For 8 crystals of space group Pmn2_1, we calculated the mean nearest-neighbour distance and formation energy with PBEsol, using VASP, and collect the results in the following table.

```
crystal,mean nearest-neighbour distance (Å),formation energy (eV/atom)
Pd4SiGe,2.4190,-0.65
AuAsF4,1.9602,-1.35
HfNiSi2,2.4384,-0.66
CaBi2O6,2.1268,-1.34
FeHO2,1.3531,-1.25
CuSnSb,2.5709,0.02
TaSbO4,1.9914,-2.13
ZnCu2SiS4,2.1948,-0.59
```

The formation energy ranges from −2.13 eV/atom for TaSbO4 to 0.02 eV/atom for CuSnSb. In most cases, a higher formation energy goes together with a larger mean nearest-neighbour distance.

The trend does not hold for FeHO2 and TaSbO4. Although FeHO2 has the higher formation energy of the two (−1.25 eV/atom against −2.13 eV/atom), its mean nearest-neighbour distance is smaller than that of TaSbO4 (1.3531 Å against 1.9914 Å). Here, too, the tendency does not hold for ZnCu2SiS4 compared with HfNiSi2. With −0.59 eV/atom, ZnCu2SiS4 has the higher formation energy of the two (against −0.66 eV/atom for HfNiSi2), but its mean nearest-neighbour distance, 2.1948 Å, is smaller than that of HfNiSi2, 2.4384 Å. Averaged over the 3 crystals that contain oxygen, the formation energy is −1.57 eV/atom. For the others, the mean is −0.65 eV/atom.